Crystals of the CsCl type that contain lead and their calculated Fermi velocity and density

What you see in the table are the Fermi velocity and density of 7 crystals of the CsCl type that contain lead, calculated with PBEsol using VASP. The mean atomic mass is not a calculated result. It follows directly from the formula.

| crystal | mean Fermi velocity (×10⁵ m/s) | density (g/cm³) | mean atomic mass (u) |
|---|---|---|---|
| IrPb | 3.59 | 17.7 | 200 |
| HfPb | 3.40 | 14.2 | 193 |
| InPb | 13.17 | 9.6 | 161 |
| RhPb | 3.45 | 14.0 | 155 |
| PbSe | 5.05 | 9.3 | 143 |
| CoPb | 3.85 | 12.9 | 133 |
| NaPb | 11.86 | 7.1 | 115 |

Of all the crystals here, InPb has the highest Fermi velocity, at 13.17 ×10⁵ m/s, and HfPb has the lowest, at 3.40 ×10⁵ m/s. Roughly speaking, the crystals with the higher density are the ones with the lower Fermi velocity, though there are exceptions. Not every pair fits. For IrPb the density is 17.7 g/cm³ and for HfPb it is 14.2 g/cm³, so IrPb is ahead there. Its Fermi velocity, however, is higher: 3.59 ×10⁵ m/s for IrPb, 3.40 ×10⁵ m/s for HfPb. In the series CoPb 3.85 ×10⁵ m/s, RhPb 3.45 ×10⁵ m/s, IrPb 3.59 ×10⁵ m/s we swap one element for the next one down its group, and the Fermi velocity doesn't follow a steady rise or fall.